## Substitution energy and gap between filled and empty levels of point defects in crystals that contain oxygen

This table holds substitution energy and gap between filled and empty levels for 12 point defects in crystals that contain oxygen. The values come from r2SCAN+D3(BJ) calculations run in the unnamed plane-wave code.

```
crystal	crystal structure	defect	substitution energy (eV)	gap between filled and empty levels (eV)
YTaO4	C2/c	Nb-doped, cell of 24 atoms	0.58	4.26
SrMoO4	I4_1/a	Ba-doped, cell of 48 atoms	0.28	4.19
LiNbO3	R3c	Bi-doped, cell of 40 atoms	7.35	2.54
HfTiO4	I-4m2	Pd-doped, cell of 30 atoms	9.56	1.74
SrBi2O6	P-31m	Se-doped, cell of 27 atoms	2.34	0.78
ZrO2	P2_1/c	Mg-doped, cell of 24 atoms	7.93	0.76
HgO	Pnma	P-doped, cell of 32 atoms	2.08	0.62
Sr2TiO4	I4/mmm	W-doped, cell of 63 atoms	4.13	0.12
LaYNb2O8	C2	Ti-doped, cell of 24 atoms	1.95	0.03
NaLiNb2O6	R3	H-doped, cell of 40 atoms	4.90	0.00
Mg3Zn2O5	R-3m	Bi-doped, cell of 70 atoms	5.28	0.00
SiGeSn2O8	Imm2	Al-doped, cell of 48 atoms	-1.86	0.00
```

For these crystals, the gap between filled and empty levels and the substitution energy show no evident connection. The substitution energy ranges from −1.86 eV for Al-doped SiGeSn2O8 up to 9.56 eV for Pd-doped HfTiO4. We treat the defects as neutral, with energies for atoms exchanged with the pure elements.